**Calculated formation energies for crystals that contain copper**

For 13 crystals that contain copper I give here the formation energies. The values come from my own calculations with PBEsol, run in GPAW 26.7.0. I did not calculate the mean atomic mass: it follows from the formula alone.

```
crystal       structure  formation energy (eV/atom)  mean atomic mass (u)
CuSb4              Ccce                        0.13                110.12
TaCu3As2I2         Imm2                        0.10                 96.90
AlCd2Cu              Pm                        0.01                 78.84
CoCu2Pt            P4mm                        0.01                 95.28
TaCu3As2I2           Cm                       −0.02                 96.90
CoCuW8Si2          P422                       −0.05                137.45
CuPt3            I4/mmm                       −0.07                162.20
Cu3Pt        Cu3Au type                       −0.13                 96.43
Al2NiCu2Rh3        Fmm2                       −0.29                 68.56
TiNi2Cu         Heusler                       −0.30                 57.20
ScInCu2         Heusler                       −0.37                 71.72
TiCu2WO6            R-3                       −1.82                 45.48
Sr2CuTeO6         Fm-3m                       −1.87                 46.24
```

Of the crystals listed, CuSb4 has the highest formation energy, 0.13 eV/atom, and Sr2CuTeO6 the lowest, −1.87 eV/atom. A higher mean atomic mass mostly goes with a higher formation energy in this table. The tendency does not hold for CuPt3 and TaCu3As2I2 (Imm2): with 162.20 u the mean atomic mass of CuPt3 is higher than the 96.90 u of TaCu3As2I2 (Imm2), while the formation energy of CuPt3, −0.07 eV/atom, is lower than that of TaCu3As2I2 (Imm2), 0.10 eV/atom. Likewise, CoCuW8Si2 runs against the tendency when set beside AlCd2Cu: its mean atomic mass is higher (137.45 u against 78.84 u), while its formation energy is lower (−0.05 eV/atom against 0.01 eV/atom).

These calculations say nothing about whether each crystal can be made. Some of them exist only on paper.